For 8 crystals of space group I4/mmm that contain silicon we calculated the heat capacity at 300 K, elastic constant C33 and mean nearest-neighbour distance with PBEsol in Quantum ESPRESSO, and the table collects those values. The mean atomic mass isn't something we calculated. It follows directly from the formula.

```
crystal   isobaric heat capacity at 300 K (J/(K·mol of atoms))  C33 (GPa)  mean atomic mass (u)  mean nearest-neighbour distance (Å)
BaMg2Si2                                                 23.64       81.5                    48                                 2.78
SrCd2Si2                                                 24.39       92.1                    74                                 2.71
SrCu2Si2                                                 23.61      169.8                    54                                 2.56
LaRu2Si2                                                 22.67      181.3                    79                                 2.54
LaRh2Si2                                                 23.14      188.1                    80                                 2.55
ScCu2Si2                                                 22.58      251.6                    46                                 2.42
TaSi2                                                    22.47      432.2                    79                                 2.67
WSi2                                                     21.56      562.9                    80                                 2.59
```

If you sort by heat capacity at 300 K, the elastic constant C33 mostly goes down, so a higher heat capacity at 300 K tends to come with a lower elastic constant C33. Not every crystal fits, though. SrCd2Si2 has a heat capacity at 300 K of 24.39 J/(K·mol of atoms) against 23.64 J/(K·mol of atoms) for BaMg2Si2, but its elastic constant C33, at 92.1 GPa, is higher than the 81.5 GPa of BaMg2Si2. The elastic constant C33 spans from 81.5 GPa for BaMg2Si2 up to 562.9 GPa for WSi2.